For 9 crystals that contain lanthanum, the table gives the density, volume per atom, band gap and formation energy, as calculated with PBE in CP2K.

| crystal | structure | density (g/cm³) | volume per atom (Å³) | band gap (eV) | formation energy (eV/atom) |
|---|---|---|---|---|---|
| LaTaO4 | Pmn2_1 | 4.324 | 24.570 | 4.054 | -3.088 |
| LaTaO4 | P2/c | 7.571 | 14.031 | 3.993 | -3.268 |
| K2LaScTe4 | C2/m | 4.388 | 36.539 | 1.064 | -1.381 |
| La2Pt2SiGe | Pmm2 | 9.217 | 23.081 | 0.000 | -1.087 |
| LaSiGe | P2/c | 5.662 | 23.423 | 0.000 | -0.628 |
| LaAl3 | P6_3/mmc | 4.065 | 22.453 | 0.000 | -0.454 |
| La2PtSnO6 | R-3 | 7.936 | 14.387 | 0.000 | -1.943 |
| La2Nb2O9 | C2/m | 5.136 | 15.113 | 0.000 | -2.691 |
| LaAl2 | cubic Laves | 4.691 | 22.758 | 0.000 | -0.487 |

LaAl3 has the highest formation energy in the table, -0.454 eV/atom, and LaTaO4 (P2/c) the lowest, -3.268 eV/atom. The band gap tends to be smaller where the formation energy is higher. K2LaScTe4 and La2Nb2O9 go against this. K2LaScTe4 has the higher formation energy (-1.381 eV/atom against -2.691 eV/atom), yet its band gap is larger: 1.064 eV against 0.000 eV. Of the crystals, 4 contain oxygen. Their mean formation energy is -2.748 eV/atom, against -0.807 eV/atom for the others.

With PBE, calculated band gaps tend to fall below measured values. Volumes calculated with PBE tend to be slightly larger than measured ones. The densities are correspondingly slightly too low.